## Calculated band gap and mean nearest-neighbour distance for crystals that contain strontium

Calculations with vdW-DF-C09 in SIESTA supplied the band gap and mean nearest-neighbour distance shown for the 6 crystals that contain strontium in this table.

```
crystal	band gap (eV)	mean nearest-neighbour distance (Å)
SrAuAs (P6_3/mmc)	0.000	2.8461
Sr2OsS2O2 (Imm2)	0.000	2.2938
Sr2HfSnO6 (P4/mmm)	2.289	2.2111
SrHfO3 (P4/mbm)	3.619	2.1777
Sr2ZrTiO6 (Pmm2)	2.419	2.0913
Sr2HfTiO6 (C2/m)	2.694	2.0872
```

Taking only the 3 crystals that contain hafnium, the band gap averages 2.867 eV, whereas the others average 0.806 eV. There is a broad tendency for the mean nearest-neighbour distance to move opposite to the band gap, so that a larger band gap mostly comes with a smaller mean nearest-neighbour distance. Among the crystals that break the pattern are SrHfO3 and Sr2ZrTiO6, where a larger band gap for SrHfO3 (3.619 eV against 2.419 eV) goes with a larger mean nearest-neighbour distance (2.1777 Å against 2.0913 Å).